The table below lists the calculated surface energy and electron affinity of 9 films with (010) faces, obtained with r2SCAN in the unnamed code.

| crystal | crystal structure | film | surface energy (J/m²) | electron affinity (eV) |
|---|---|---|---|---|
| Zn2CdHg2Te5(010) | Imm2 | 6.7 Å | 0.2 | 3.85 |
| Ba2SrS3(010) | Immm | 9.3 Å | 0.4 | 1.81 |
| GaInAsP(010) | Cm | 6.2 Å | 0.6 | 4.30 |
| AlGa3As2P2(010) | Cm | 3.9 Å | 0.7 | 3.63 |
| Al4GaAs5(010) | Cm | 4.0 Å | 0.7 | 3.61 |
| GaAlP2(010) | Pmc2_1 | 6.7 Å | 0.9 | 3.61 |
| FeAsSe(010) | P2_1/c | 11.6 Å | 1.1 | 4.69 |
| NaLi2Sc3N3Cl3(010) | Cm | 10.0 Å | 1.2 | 1.94 |
| Sc3AlN4(010) | C2/m | 6.2 Å | 2.6 | 2.17 |

Knowing the electron affinity of a crystal here tells us little about its surface energy. The surface energy spans from 0.2 J/m² for Zn2CdHg2Te5(010) up to 2.6 J/m² for Sc3AlN4(010).